## Results for crystals that contain gallium: calculated minimum direct gaps

Calculations with PBEsol+D3 in GPAW provided the minimum direct gaps of 11 crystals that contain gallium, which are presented in the following table. The geometries were taken from an earlier relaxation with r2SCAN. It should be added that the mean atomic mass follows from the formula alone and is not an outcome of the calculations.

```
crystal     structure  mean atomic mass (u)  minimum direct gap (eV)
Al2GaInO6          R3                    33                     3.38
Be2GaCuS4       I-42m                    35                     2.32
Ga8GeSnO16        P-1                    39                     2.17
GaN          wurtzite                    42                     1.97
SrGa2Se4         Cccm                    78                     1.92
Al2GaAs3         P3m1                    58                     1.11
AgGaS2           P3m1                    60                     1.07
Ga5As3P2         Imm2                    64                     0.92
GaInP2           P3m1                    62                     0.60
GaInS3            R3c                    56                     0.37
GaAgSe2         I-42d                    84                     0.28
```

An inverse relation between mean atomic mass and minimum direct gap is apparent. Crystals whose mean atomic mass is higher generally have a smaller minimum direct gap, though not in every case. An exception is SrGa2Se4. Its mean atomic mass (78 u) is higher than that of GaInS3 (56 u), yet its minimum direct gap, 1.92 eV, is larger than the 0.37 eV of GaInS3. The minimum direct gap ranges from 0.28 eV for GaAgSe2 to 3.38 eV for Al2GaInO6.